The table below gives the Young's modulus and lattice parameter c of 8 crystals of the NiAs type, calculated with SevenNet-l3i5 in SevenNet 0.13.0.

| crystal | Young's modulus (GPa) | c (Å) |
|---|---|---|
| CuIr | 199.02 | 8.6575 |
| TaAs | 202.25 | 7.0196 |
| FeSi | 219.87 | 7.0035 |
| SiSn | 34.42 | 6.9557 |
| InP | 38.57 | 6.6032 |
| InN | 104.30 | 5.7485 |
| ScN | 282.45 | 5.5329 |
| CoAs | 154.55 | 5.0353 |

The lattice parameter c does not follow the Young's modulus in any clear way here. Of the crystals in the table, ScN has the highest Young's modulus, at 282.45 GPa, and SiSn has the lowest Young's modulus, at 34.42 GPa.